# Data: minimum optical phonon frequency and formation energy of crystals of space group Cmmm

The following 9 crystals of space group Cmmm are listed with their minimum optical phonon frequency and formation energy, as calculated in the unnamed plane-wave code with r2SCAN.

```
crystal   min. optical phonon at Γ (cm⁻¹)  formation energy (eV/atom)
ThMoB4                             127.93                       −0.60
Zr3HfN4                            130.26                       −1.93
AlWO4                              158.48                       −2.66
SrMgC4                            −164.12                        0.08
CaMgC4                            −139.28                        0.04
ThVB4                              135.13                       −0.70
InMoO4                             −56.93                       −1.96
TiNbMo2                             81.42                       −0.07
Sb4TeSO4                          −133.82                       −0.80
```

The table shows a tendency toward a lower minimum optical phonon frequency in crystals with a higher formation energy. Compare ThVB4 and InMoO4: formation energy −0.70 eV/atom against −1.96 eV/atom, minimum optical phonon frequency 135.13 cm⁻¹ against −56.93 cm⁻¹. Here the higher formation energy comes with a minimum optical phonon frequency that is higher. Mean formation energy: −1.81 eV/atom for the 3 crystals that contain oxygen, −0.53 eV/atom for the rest. A negative frequency in this table stands for an imaginary mode, which shows that the structure as given is not stable.